The table below lists the minimum direct gap, electron affinity and ionisation energy of 7 films with (110) faces, all calculated with optB86b-vdW in VASP. These calculations start from crystal structures that had been relaxed with another method, namely PBEsol.

| crystal | crystal structure | film | minimum direct gap (eV) | electron affinity (eV) | ionisation energy (eV) |
|---|---|---|---|---|---|
| InCuTe2(110) | I-42d | 8.7 Å | 0.77 | 4.084 | 4.85 |
| BaTiS4(110) | C2/c | 12.7 Å | 1.34 | 3.618 | 4.94 |
| AlSb(110) | zinc blende | 17.5 Å | 1.24 | 4.319 | 4.96 |
| LiAsSe2(110) | C2/m | 16.3 Å | 0.28 | 4.871 | 5.14 |
| InP(110) | zinc blende | 12.5 Å | 1.06 | 4.244 | 5.30 |
| GaN(110) | zinc blende | 11.1 Å | 1.58 | 4.418 | 5.97 |
| GeSe2(110) | I-42d | 8.2 Å | 1.50 | 4.662 | 6.13 |

Broadly speaking, where the ionisation energy is higher, the electron affinity is larger as well. Not every pair follows this. The electron affinity of GaN(110) (4.418 eV) is smaller than that of LiAsSe2(110) (4.871 eV), even though GaN(110) has a higher ionisation energy, 5.97 eV against 5.14 eV. Of the crystals in the table, LiAsSe2(110) has the largest electron affinity, at 4.871 eV, and BaTiS4(110) has the smallest, at 3.618 eV.